**A table of crystals with the rock-salt structure that contain nitrogen with density of states at the Fermi level, density and lattice parameter a**

Here are 8 crystals with the rock-salt structure that contain nitrogen. We calculated their density of states at the Fermi level, density and lattice parameter a with PBEsol, using the unnamed code.

| crystal | DOS at the Fermi level (states/eV per atom) | density (g/cm³) | a (Å) |
|---|---|---|---|
| VN | 0.9 | 6.4 | 4.0732 |
| TiN | 0.4 | 5.5 | 4.2041 |
| MoN | 0.8 | 9.2 | 4.2925 |
| NbN | 0.5 | 8.5 | 4.3799 |
| ScN | 0.0 | 4.4 | 4.4661 |
| HfN | 0.3 | 14.0 | 4.5015 |
| ZrN | 0.3 | 7.4 | 4.5524 |
| InN | 0.0 | 8.5 | 4.6478 |

The lattice parameter a and the density of states at the Fermi level mostly pull in opposite directions. The crystals with the larger lattice parameter a tend to have the lower density of states at the Fermi level. But look at ZrN and ScN. ZrN has the larger lattice parameter a, 4.5524 Å against 4.4661 Å. Yet its density of states at the Fermi level is higher: 0.3 states/eV per atom against 0.0 states/eV per atom.